The maximum gap near the Fermi level and maximum atomic spin moment of point defects in crystals that contain oxygen

The table below lists the maximum gap near the Fermi level and maximum atomic spin moment of 11 point defects in crystals that contain oxygen, all calculated with rVV10 in VASP. As a preparation step, all crystal structures were relaxed with r2SCAN.

| crystal | crystal structure | defect | max. gap near the Fermi level (eV) | max. spin moment of an atom (μB) |
|---|---|---|---|---|
| ZrO2 | Pca2_1 | 25% Ca | 3.29 | 0.494 |
| SiO2 | P4_12_12 | Pt-doped, cell of 24 atoms | 2.90 | 0.917 |
| MgSiO3 | R-3 | In-doped, cell of 40 atoms | 4.83 | 0.086 |
| Ba3Nb2O8 | R-3m | Hf-doped, cell of 26 atoms | 4.15 | 0.193 |
| GeO2 | Pbcn | 12.5% Ag | 0.87 | 0.346 |
| Ga3InCu4O8 | P2/m | Cu vacancy (site 1 of 2), cell of 31 atoms | 0.99 | 0.141 |
| LiLa2FeO6 | R-3 | Ir-doped, cell of 40 atoms | 0.25 | 2.199 |
| LaYH6O6 | P-6 | H vacancy (site 2 of 2), cell of 27 atoms | 3.09 | 0.610 |
| YAlO3 | R32 | Y interstitial, cell of 41 atoms | 2.41 | 0.350 |
| YGaO3 | P6_3cm | Cd-doped, cell of 30 atoms | 2.64 | 0.147 |
| Zr3HfO8 | Amm2 | Nb-doped, cell of 24 atoms | 3.30 | 0.728 |

In this set of crystals, the maximum gap near the Fermi level does not tell us much about the maximum atomic spin moment. The two show no clear connection. Looking down the column, Ir-doped LiLa2FeO6 has the largest maximum atomic spin moment in the table (2.199 μB), while In-doped MgSiO3 has the smallest (0.086 μB).